Crystals that contain scandium and their effective hole mass, formation energy and elastic constant C12

The table lists 12 crystals that contain scandium. For each crystal it gives the effective hole mass, formation energy and elastic constant C12. All values were calculated with r2SCAN+D3(BJ) in the unnamed plane-wave code.

```
crystal     structure  hole mass (mₑ)  formation energy (eV/atom)  C12 (GPa)
Sc2ZnO4        spinel             1.0                     -3.2249      127.3
ScGaIn2O6          R3             2.0                     -2.4047      166.8
YSc2AlN4       I4/mmm             0.4                     -1.8353       95.7
YScAlN3          P3m1             0.4                     -1.7658      138.7
YSc2GaN4       I4/mmm             0.4                     -1.5880       91.7
YScGaN3          P3m1             0.7                     -1.4285      145.5
Sc3In2N5       I4/mmm             0.5                     -1.3433       82.3
ScSiSe3         P-31m             1.5                     -1.2266       25.1
ScInN2           R-3m             0.4                     -1.1084      117.1
ScGaAu2S4       P-3m1             0.6                     -0.9985       38.2
ScSiTe3         P-31m             0.3                     -0.8139       18.2
ScGaAu2Se4      P-3m1             0.5                     -0.7498       31.9
```

- Crystals with a higher elastic constant C12 mostly have a lower formation energy. This is a tendency, not a strict rule.
- YScGaN3 and YSc2AlN4 go against this tendency. YScGaN3 has the higher elastic constant C12, 145.5 GPa against 95.7 GPa. Yet its formation energy is higher, -1.4285 eV/atom against -1.8353 eV/atom.
- ScInN2 and YSc2GaN4 likewise go against the tendency. The elastic constant C12 of ScInN2 (117.1 GPa) is higher than that of YSc2GaN4 (91.7 GPa). Even so, the formation energy of ScInN2 (-1.1084 eV/atom) is higher than that of YSc2GaN4 (-1.5880 eV/atom).
- The elastic constant C12 ranges from 18.2 GPa to 166.8 GPa. The low end is ScSiTe3. The high end is ScGaIn2O6.